# Calculated density, formation energy and mean nearest-neighbour distance of crystals that contain cobalt

The table below lists the density, formation energy and mean nearest-neighbour distance of 11 crystals that contain cobalt, as calculated with WC in Quantum ESPRESSO. Note the difference in kind: the mean atomic mass comes from the formula, not from the calculations.

```
crystal               density (g/cm³)  formation energy (eV/atom)  mean nearest-neighbour distance (Å)  mean atomic mass (u)
ZrCo2Sn (Heusler)                9.09                      -0.395                               2.6893                 81.95
CoTc3 (Cu3Au type)              11.21                       0.027                               2.6433                 87.48
AlCo2Ag (P-6m2)                  8.21                       0.128                               2.4960                 63.18
Co3Tc (Cu3Au type)              10.39                       0.113                               2.4942                 68.45
CoNi2 (CdI2 type)                9.36                      -0.004                               2.4448                 58.77
Al2Co (antifluorite)             4.26                      -0.280                               2.4276                 37.63
CoSi (CsCl type)                 6.89                      -0.457                               2.3879                 43.51
CoSi (P2_13)                     6.83                      -0.668                               2.3002                 43.51
CoSi (NiAs type)                 5.98                      -0.414                               2.2996                 43.51
CoRuB2 (P2_1/m)                  8.75                      -0.277                               2.0644                 45.41
FeCoB2 (P2_1/m)                  7.40                      -0.404                               1.9668                 34.10
```

No crystal in the table exceeds ZrCo2Sn in mean nearest-neighbour distance, which reaches 2.6893 Å there, and none falls below FeCoB2, at 1.9668 Å. Crystals with a larger mean nearest-neighbour distance mostly have a higher mean atomic mass as well. Compare Al2Co with CoRuB2. The mean nearest-neighbour distance of Al2Co is 2.4276 Å, that of CoRuB2 2.0644 Å, and yet the mean atomic mass of Al2Co (37.63 u) is lower than that of CoRuB2 (45.41 u).